Listed are 6 crystals of space group P-4m2 with their densities of states near the Fermi level, as calculated in SIESTA with revPBE. Before these calculations, the structures had been relaxed with PBEsol. The mean atomic mass was derived from the formula alone.

| crystal | DOS within 0.2 eV of the Fermi level (states/eV per atom) | mean atomic mass (u) |
|---|---|---|
| Ti3C2F | 0.9 | 31 |
| V3C2F | 0.8 | 33 |
| Cr3C2F | 0.5 | 33 |
| Fe3C2F | 0.6 | 35 |
| HfNbO4 | 0.6 | 56 |
| Mn2CoCuSb2 | 0.3 | 79 |

Where the density of states near the Fermi level was higher, the mean atomic mass was mostly lower. The comparison of Fe3C2F with Cr3C2F ran the other way. With 0.6 states/eV per atom against 0.5 states/eV per atom, Fe3C2F had the higher density of states near the Fermi level, yet its mean atomic mass of 35 u was higher than the 33 u of Cr3C2F. In density of states near the Fermi level, the table spanned 0.3 states/eV per atom (Mn2CoCuSb2) to 0.9 states/eV per atom (Ti3C2F).